## Calculated volume per atom, formation energy and maximum zone-centre phonon frequency without LO shift of crystals that contain lead

Listed below are the volume per atom, formation energy and maximum zone-centre phonon frequency without LO shift of 10 crystals that contain lead. The numbers come from calculations with PET-OMat-S as the method and UPET 0.3.1 as the code. No calculation enters the mean atomic mass, which follows from the composition given by each formula.

| crystal | structure | volume per atom (Å³) | mean atomic mass (u) | formation energy (eV/atom) | max. phonon at Γ, no LO shift (cm⁻¹) |
|---|---|---|---|---|---|
| Si5Pb | P-1 | 23.216 | 58 | 0.22 | 489.2 |
| LiAuPbN2 | P-4m2 | 15.596 | 88 | 0.70 | 412.2 |
| La2Al3Pb | Pmm2 | 26.666 | 94 | -0.45 | 385.3 |
| CuPb2S3 | P-6 | 29.139 | 96 | -0.19 | 298.1 |
| Sn6Pb2Te2Se5S | Pm | 29.974 | 113 | -0.41 | 232.7 |
| CrCoIrPb | F-43m | 15.660 | 128 | 0.37 | 193.1 |
| Pr2SnPb2 | P4/mbm | 31.533 | 163 | -0.52 | 139.7 |
| Cd3PbTe4 | Amm2 | 39.422 | 132 | -0.38 | 127.7 |
| Sn9Pb | C2 | 28.991 | 128 | 0.04 | 121.2 |
| Zn2CdPb | F-43m | 22.405 | 113 | 0.20 | 83.8 |

As a rule, where the maximum zone-centre phonon frequency without LO shift is higher, the mean atomic mass is lower. The maximum zone-centre phonon frequency without LO shift of Pr2SnPb2 is higher than that of Zn2CdPb, 139.7 cm⁻¹ compared with 83.8 cm⁻¹, and still its mean atomic mass is higher: 163 u for Pr2SnPb2, 113 u for Zn2CdPb. The highest maximum zone-centre phonon frequency without LO shift in this set belongs to Si5Pb (489.2 cm⁻¹) and the lowest to Zn2CdPb (83.8 cm⁻¹).